# The ionisation energy, electron affinity and minimum direct gap of sheets that contain magnesium from calculation

For each of 7 sheets that contain magnesium, we calculated the ionisation energy, electron affinity and minimum direct gap with PBE0@PBE, using GPAW, and the results are collected in the table below. Before these calculations, the structures had been relaxed with another method, PBE+D3(BJ).

| crystal | form | ionisation energy (eV) | electron affinity (eV) | minimum direct gap (eV) |
|---|---|---|---|---|
| Mg2H2O3 | single layer | 5.5 | 0.59 | 4.94 |
| MgCdCl4 | single layer | 9.3 | 2.84 | 6.50 |
| MgCdI4 | 2 layers | 7.3 | 3.31 | 4.20 |
| Mg2SnBr6 | 2 layers | 7.1 | 2.86 | 4.52 |
| MgCl2 | single layer | 9.6 | 1.41 | 8.19 |
| MgZnCl4 | single layer | 9.4 | 2.49 | 6.97 |
| MgPb3I8 | 2 layers | 6.9 | 3.02 | 3.95 |

As a rule, though not without exceptions, the crystals whose minimum direct gap is larger have a smaller electron affinity. Not every pair follows this pattern. Compare MgZnCl4 and Mg2H2O3: MgZnCl4 has the larger minimum direct gap, 6.97 eV to 4.94 eV, and still its electron affinity, 2.49 eV, is larger than the 0.59 eV of Mg2H2O3. The electron affinity is largest for MgCdI4 (3.31 eV) and smallest for Mg2H2O3 (0.59 eV).